## Calculated maximum atomic spin moment and density of states near the Fermi level of point defects in crystals that contain aluminium

The table lists the maximum atomic spin moment and density of states near the Fermi level of 8 point defects in crystals that contain aluminium, calculated with PBEsol in VASP.

```
crystal      crystal structure                                                                        defect  max. spin moment of an atom (μB)  DOS within 0.4 eV of the Fermi level (states/eV per atom)
AlCoCu                    P3m1                                           Co-on-Al antisite, cell of 27 atoms                              1.17                                                       0.86
AlCo                     P-3m1                                                                      8.33% Sn                              1.77                                                       0.87
Al2CuO4                 spinel                                                     S-doped, cell of 28 atoms                              0.54                                                       0.48
Al2CoIr                 P4/mmm                                                                        25% Au                              0.56                                                       0.37
AlCo2Ni                 I4/mmm                                                    Pd-doped, cell of 32 atoms                              1.15                                                       1.18
Al2CoAg                 P4/mmm  Al-on-Co antisite, −2.4% biaxial strain in the (001) plane, cell of 32 atoms                              0.34                                                       0.38
Al4CoNi3                 Im-3m                                           Ni-on-Al antisite, cell of 32 atoms                              0.62                                                       0.54
Al5Co2Cu2Pt               P4mm                                    Co vacancy (site 2 of 2), cell of 39 atoms                              0.48                                                       0.39
```

- The density of states near the Fermi level and the maximum atomic spin moment tend to rise together.
- An exception: the Co vacancy in Al5Co2Cu2Pt, with a higher density of states near the Fermi level than Al2CoIr with 25% Au (0.39 states/eV per atom against 0.37 states/eV per atom), has a maximum atomic spin moment of 0.48 μB, which is smaller than the 0.56 μB of Al2CoIr with 25% Au.
- The density of states near the Fermi level is almost equal for the Co-on-Al antisite in AlCoCu and AlCo with 8.33% Sn, at 0.86 states/eV per atom and 0.87 states/eV per atom. Their maximum atomic spin moment differs clearly: 1.17 μB against 1.77 μB.